In this round I calculated Poisson's ratio and Young's modulus for 16 crystals of two elements using tblite with GFN1-xTB, and I list the values here. Unlike the other columns, the mean atomic mass needs no calculation beyond the formula.

| crystal | mean atomic mass (u) | Poisson's ratio | Young's modulus (GPa) |
|---|---|---|---|
| TiIr7 (Fm-3m) | 174.18 | 0.2181 | 325.1 |
| RhRu11 (Amm2) | 101.22 | 0.2384 | 332.6 |
| GaAs (R-3m) | 72.32 | 0.2762 | 65.2 |
| Si9Sn (I-4) | 37.15 | 0.2836 | 111.5 |
| Si9Sn (R3m) | 37.15 | 0.2875 | 100.2 |
| SiGe (P-6m2) | 50.36 | 0.2884 | 96.5 |
| Ge5C7 (P3m1) | 37.27 | 0.2892 | 108.5 |
| Si2Sn (P3m1) | 58.29 | 0.3036 | 78.9 |
| BeSe (NiAs type) | 43.99 | 0.3147 | 110.9 |
| AlAs (zinc blende) | 50.95 | 0.3187 | 72.5 |
| Si2Sn (I4_1/amd) | 58.29 | 0.3201 | 82.9 |
| Si2Sn (I-4m2) | 58.29 | 0.3251 | 78.1 |
| SiSn2 (P3m1) | 88.50 | 0.3603 | 50.3 |
| CuCl (rock salt) | 49.50 | 0.3643 | 69.2 |
| CuCl (zinc blende) | 49.50 | 0.4010 | 35.5 |
| AlPd7 (Fm-3m) | 96.49 | 0.4289 | 60.0 |

RhRu11 comes out with the highest Young's modulus in the table, 332.6 GPa, while the lowest Young's modulus, 35.5 GPa, belongs to CuCl (zinc blende). As far as I can see, the Young's modulus tends to run against the Poisson's ratio: where the Poisson's ratio is higher, the Young's modulus is usually lower. The trend does not hold for BeSe and GaAs. Although the Poisson's ratio of BeSe is higher (0.3147 compared with 0.2762), its Young's modulus of 110.9 GPa is higher than the 65.2 GPa of GaAs.